Substitution energy and distance to the site's neighbours computed for a set of cadmium-doped crystals that contain aluminium

Below are the calculated substitution energy and distance to the site's neighbours of 18 cadmium-doped crystals that contain aluminium. The calculations used PBEsol as implemented in VASP 6.6.1.

```
crystal,crystal structure,defect,substitution energy (eV),mean distance to neighbours (Å)
Al3In,I4/mmm,"Cd-doped, cell of 32 atoms",0.1,3.02
Al5Ag,C2/m,"Cd-doped, cell of 36 atoms",0.6,2.90
MgAl2Cu,Cmcm,"Cd-doped, cell of 32 atoms",0.4,2.89
Al2NiAgRu,I4mm,"Cd-doped, cell of 25 atoms",0.0,2.86
TaNbAl6,Cmmm,"Cd-doped, cell of 32 atoms",1.0,2.85
AlGa2In2Sb5,Imm2,"Cd-doped, cell of 30 atoms",0.5,2.77
GaAlSb2,R3m,"Cd-doped, cell of 28 atoms",0.7,2.75
Al2Ga2Sb3As,R3m,"Cd-doped, cell of 32 atoms",0.7,2.73
ScAl2,cubic Laves,"Cd-doped, cell of 24 atoms",0.6,2.70
LaAl2Ge2,P-3m1,"Cd-doped, cell of 30 atoms",0.2,2.68
Al4CuPt,R-3m,"Cd-doped, cell of 24 atoms",1.2,2.63
AlInAs2,P-4m2,"Cd-doped, cell of 32 atoms",0.8,2.60
Al3InAs3P,Cm,"Cd-doped, cell of 32 atoms",1.0,2.59
Al3AsP2,Imm2,"Cd-doped, cell of 30 atoms",1.8,2.55
Sc2AlInN4,Pmm2,"Cd-doped, cell of 32 atoms",3.9,2.37
Al4Bi2O9,Pbam,"Cd-doped, cell of 30 atoms",2.7,2.25
Al7GaN8,Cmmm,"Cd-doped, cell of 32 atoms",6.6,2.21
Al3GaO6,R3,"Cd-doped, cell of 40 atoms",4.6,2.19
```

As a rule, though not without exceptions, the substitution energy is lower for crystals whose distance to the site's neighbours is larger. The tendency does not hold for Cd-doped TaNbAl6 and Cd-doped LaAl2Ge2. Although the distance to the site's neighbours of Cd-doped TaNbAl6 is larger (2.85 Å compared with 2.68 Å), its substitution energy of 1.0 eV is higher than the 0.2 eV of Cd-doped LaAl2Ge2. In distance to the site's neighbours, the table spans from Cd-doped Al3GaO6, at 2.19 Å, up to Cd-doped Al3In, at 3.02 Å.

The energies listed are those of neutral defects, where atoms are exchanged with the pure elements.